# Volume per atom and density in a set of crystals that contain yttrium

For 17 crystals that contain yttrium, the volume per atom and density were calculated with PBEsol using the unnamed code, and the results are given below. The column for mean atomic mass follows from the formula of each crystal and does not depend on the calculations.

| crystal | structure | mean atomic mass (u) | volume per atom (Å³) | density (g/cm³) |
|---|---|---|---|---|
| YScAl2O6 | P2_1/c | 28 | 11.29 | 4.2 |
| YAl2Ga2N5 | R3m | 35 | 9.92 | 5.9 |
| CaYMg4 | F-43m | 38 | 26.28 | 2.4 |
| LuYSc8Ga2N12 | C2/m | 39 | 11.39 | 5.7 |
| YGaO3 | C2/m | 41 | 13.39 | 5.1 |
| YGaO3 | P6_3cm | 41 | 12.20 | 5.6 |
| YSc2In2N5 | R-3m | 48 | 12.32 | 6.4 |
| YP2 | Pnma | 50 | 18.28 | 4.6 |
| Y3Ga3In2N8 | Cm | 51 | 12.20 | 7.0 |
| YSb2BrO4 | P4/mmm | 60 | 15.86 | 6.2 |
| La5YO9 | Cm | 62 | 15.53 | 6.6 |
| CsY2CuS4 | Cmcm | 63 | 23.32 | 4.5 |
| Y2Ni2Ge | Immm | 74 | 17.68 | 6.9 |
| YMn6Sn6 | P6/mmm | 87 | 16.97 | 8.5 |
| Y4CdAgHg2 | R-3m | 122 | 24.29 | 8.4 |
| YTlTe2 | I4/mcm | 137 | 32.33 | 7.0 |
| YInPt2Sb | P4/nmm | 143 | 22.00 | 10.8 |

As a tendency, the mean atomic mass increases with the density, so crystals with a higher density mostly show a higher mean atomic mass. An exception is YAl2Ga2N5, whose density of 5.9 g/cm³ is higher than that of CsY2CuS4 (4.5 g/cm³), while its mean atomic mass, 35 u, is lower than that of CsY2CuS4, 63 u.

Density is the mean atomic mass divided by the volume per atom. For CsY2CuS4 the volume per atom is 23.32 Å³, against 9.92 Å³ for YAl2Ga2N5, and this outweighs the heavier atoms of CsY2CuS4, which is therefore the less dense crystal. The tendency also fails for LuYSc8Ga2N12 and YP2. Although LuYSc8Ga2N12 has the higher density, 5.7 g/cm³ against 4.6 g/cm³ for YP2, its mean atomic mass of 39 u is lower than that of YP2, which is 50 u. Compared with LuYSc8Ga2N12, the crystal YP2 has heavier atoms but still the lower density. Its larger volume per atom, 18.28 Å³ against 11.39 Å³, accounts for this. The highest density belongs to YInPt2Sb, at 10.8 g/cm³, while CaYMg4 has the lowest, at 2.4 g/cm³. The density is almost equal for Y2Ni2Ge and YTlTe2, at 6.9 g/cm³ and 7.0 g/cm³, while the mean atomic mass differs clearly, at 74 u and 137 u. Taking the 3 crystals that contain indium separately, their mean density is 8.1 g/cm³, compared with 5.8 g/cm³ for the remaining crystals.